## Selected crystals of two elements: calculated formation energy and minimum direct gap

Listed below are 13 crystals of two elements with their formation energy and minimum direct gap. All values were computed with PBE+D3(BJ) using VASP.

```
crystal  structure  formation energy (eV/atom)  minimum direct gap (eV)
AgSb2       P2_1/c                        0.14                     0.57
P2Se3         Pnma                        0.02                     0.78
Sb2Se3        Pnnm                       −0.23                     0.29
GaN         P6_3mc                       −0.30                     1.26
CuBr        P4/nmm                       −0.32                     0.93
GaN       wurtzite                       −0.57                     1.85
NiO2          I4/m                       −0.65                     0.54
BiBr3          P-3                       −0.96                     2.81
CdBr2         R-3m                       −1.07                     2.91
ZnO      rock salt                       −1.34                     2.12
ZrCl2          R3m                       −1.81                     1.49
YCl3          C2/m                       −2.42                     4.62
SiO2      I4_1/amd                       −2.67                     6.72
```

AgSb2 has the highest formation energy in the table, 0.14 eV/atom. The lowest is that of SiO2, −2.67 eV/atom. A higher formation energy mostly goes with a smaller minimum direct gap in these crystals. Counter to this, GaN (P6_3mc) combines a higher formation energy than NiO2 (−0.30 eV/atom against −0.65 eV/atom) with a larger minimum direct gap (1.26 eV against 0.54 eV). Within the table, the 3 crystals that contain oxygen show a mean formation energy of −1.55 eV/atom, compared with −0.75 eV/atom for those that do not.